Films that contain oxygen: calculated electron affinity, ionisation energy and band gap

Calculated values of electron affinity, ionisation energy and band gap are given below for 14 films that contain oxygen. All were obtained with MS2 in VASP. The geometries were taken from an earlier relaxation with PBEsol.

```
crystal,crystal structure,film,electron affinity (eV),ionisation energy (eV),band gap (eV)
MgAlGaO4(11-20),R3m,6.3 Å,3.418,6.3,2.9
LaYO3(11-20),P3m1,7.6 Å,1.121,4.2,3.1
ScInCu2O4(010),C2/m,8.1 Å,3.452,4.2,0.8
K2HgO2(100),I4/mmm,7.8 Å,1.287,2.9,1.6
SiO2(001),P4_32_12,9.1 Å,4.487,8.1,3.6
MgZnO2(001),–,"11 Å, Zn at the surface",2.989,4.5,1.5
ZnO(001),rock salt,6.4 Å,4.310,5.1,0.8
MgZn2SnO4(010),–,"11 Å, Sn at the surface",3.499,5.6,2.1
TaNO(100),C2/m,6.2 Å,4.942,7.5,2.5
HfO2(100),P4_2/nmc,7.1 Å,1.949,6.0,4.0
WPbO4(001),I4_1/a,11.9 Å,4.178,7.2,3.0
HfTiO4(001),P2_1,10.1 Å,1.607,4.6,2.9
AlGaO3(11-20),R-3,9.8 Å,4.637,7.2,2.6
RbTcO4(001),I4_1/a,13.1 Å,3.875,7.7,3.8
```

Values of the electron affinity range from 1.121 eV for LaYO3(11-20) to 4.942 eV for TaNO(100). On the whole, the electron affinity is larger where the ionisation energy is higher, although the tendency is not strict. An exception is seen for MgAlGaO4(11-20) and ZnO(001): MgAlGaO4(11-20) has the higher ionisation energy of the two (6.3 eV against 5.1 eV), yet its electron affinity is smaller (3.418 eV against 4.310 eV).